Calculated maximum atomic spin moment and density of states near the Fermi level of point defects in crystals that contain arsenic

The following values of the maximum atomic spin moment and density of states near the Fermi level refer to 10 point defects in crystals that contain arsenic and were obtained from PBEsol calculations performed with GPAW.

| crystal | crystal structure | defect | max. spin moment of an atom (μB) | DOS within 0.4 eV of the Fermi level (states/eV per atom) |
|---|---|---|---|---|
| KMnAs | P4/nmm | As-on-Mn antisite, cell of 24 atoms | 3.460 | 0.282 |
| LiMnAs | P4/nmm | C interstitial, cell of 25 atoms | 3.314 | 0.334 |
| MnCuAs | P4/nmm | Co-doped, cell of 24 atoms | 3.052 | 0.457 |
| LaCrAsS | P4/nmm | La vacancy, cell of 31 atoms | 2.791 | 0.458 |
| LiCoAs | P4/nmm | C interstitial, cell of 25 atoms | 0.113 | 0.584 |
| V2Al3As3 | R32 | 16.7% Mg | 1.234 | 0.612 |
| Ca3VAs2C | P-6m2 | Lu-doped, cell of 28 atoms | 1.620 | 0.618 |
| CaCo2As2 | I4/mmm | 10% Cu | 0.610 | 0.662 |
| BaRu2As2 | I4/mmm | 25% Cr | 2.000 | 0.693 |
| KFe2As2 | I4/mmm | Fe vacancy, cell of 24 atoms | 1.382 | 0.708 |

At the upper end of the density of states near the Fermi level values stands the Fe vacancy in KFe2As2, with 0.708 states/eV per atom. At the lower end stands the As-on-Mn antisite in KMnAs, with 0.282 states/eV per atom. Taken as a whole, the data suggest that a higher density of states near the Fermi level is usually accompanied by a smaller maximum atomic spin moment. One departure from this pattern concerns BaRu2As2 with 25% Cr and the C interstitial in LiCoAs. The density of states near the Fermi level of BaRu2As2 with 25% Cr is higher (0.693 states/eV per atom against 0.584 states/eV per atom), while its maximum atomic spin moment is larger (2.000 μB against 0.113 μB). Averaged over the 3 crystals that contain manganese, the density of states near the Fermi level is 0.358 states/eV per atom. For the others it is 0.619 states/eV per atom.